Maximum shift of a host atom, maximum gap near the Fermi level and defect formation energy across sulfur vacancies

This brief covers 9 sulfur vacancies. Their maximum shift of a host atom, maximum gap near the Fermi level and defect formation energy, as listed in the table, were calculated with PBE in the unnamed plane-wave code.

```
crystal,crystal structure,defect,max. shift of a host atom (Å),max. gap near the Fermi level (eV),defect formation energy (eV)
W2MoSeS5,–,"S vacancy (site 3 of 5), sheet, cell of 26 atoms",0.069,0.88,2.8
Pb7SeS6,C2/m,"S vacancy (site 2 of 3), cell of 27 atoms",0.084,0.35,2.1
Mg6ZnS7,R-3m,"S vacancy (site 3 of 4), cell of 41 atoms",0.084,0.76,4.1
NbReMoS6,–,"S vacancy (next to 2 Nb and 1 Re), sheet, cell of 26 atoms",0.103,0.84,2.5
SnSeS,–,"S vacancy, sheet, cell of 35 atoms",0.554,0.33,1.2
Zn7HgSe2S6,Cm,"S vacancy (site 6 of 6), cell of 31 atoms",0.708,1.39,3.4
Zn7CdS8,P3m1,"S vacancy (site 8 of 8), cell of 47 atoms",0.798,1.36,3.2
Cd2SeS,P3m1,"S vacancy, cell of 35 atoms",0.928,1.29,2.7
Ga2TeS2,I4_1md,"S vacancy, cell of 39 atoms",1.072,1.46,2.2
```

In terms of maximum gap near the Fermi level, the S vacancy in Ga2TeS2 (1.46 eV) and the S vacancy in SnSeS (0.33 eV) mark the two ends of the range. Crystals with a larger maximum shift of a host atom tend to have a larger maximum gap near the Fermi level as well. The tendency does not hold for the S vacancy in SnSeS and the S vacancy in W2MoSeS5. Although the S vacancy in SnSeS has a larger maximum shift of a host atom (0.554 Å, against 0.069 Å for the S vacancy in W2MoSeS5), its maximum gap near the Fermi level of 0.33 eV is smaller than the 0.88 eV of the S vacancy in W2MoSeS5.

All defects are neutral, and their energies refer to atoms exchanged with the pure elements.